A table of band gap and mean nearest-neighbour distance for films with (100) faces that contain oxygen

The following table collects band gap and mean nearest-neighbour distance for 15 films with (100) faces that contain oxygen. These are calculated values, obtained with PBEsol using SIESTA 5.4.2.

```
crystal,crystal structure,film,band gap (eV),mean nearest-neighbour distance (Å)
SiO2(100),–,"8 Å, O at the surface",4.5,1.743
CrO2(100),–,"9 Å, O at the surface",0.0,1.825
Si2SO3(100),–,"8 Å, S at the surface",0.5,1.829
TiO2(100),P4_2/mnm,9.2 Å,2.4,1.849
Si2SeO3(100),–,"8 Å, Se at the surface",0.0,1.880
Cr2SO3(100),–,"9 Å, S at the surface",0.0,1.893
TiNbO4(100),Cmmm,9.9 Å,0.0,1.922
GeSnO4(100),–,"10 Å, O at the surface",0.4,1.925
Cr2SeO3(100),–,"9 Å, Se at the surface",0.0,1.927
WO2(100),rutile,10.0 Å,0.0,1.931
ZrHfO4(100),I-4m2,4.0 Å,4.4,1.994
SnO2(100),Pbcn,4.8 Å,1.0,2.004
Ge3Sn3Se2O10(100),–,"10 Å, Se at the surface",0.0,2.029
HfO2(100),–,"9 Å, Hf at the surface",3.3,2.049
Hf3Sn2O10(100),–,"9 Å, Sn at the surface",0.3,2.088
```

In this table the band gap and the mean nearest-neighbour distance show no clear relation to each other.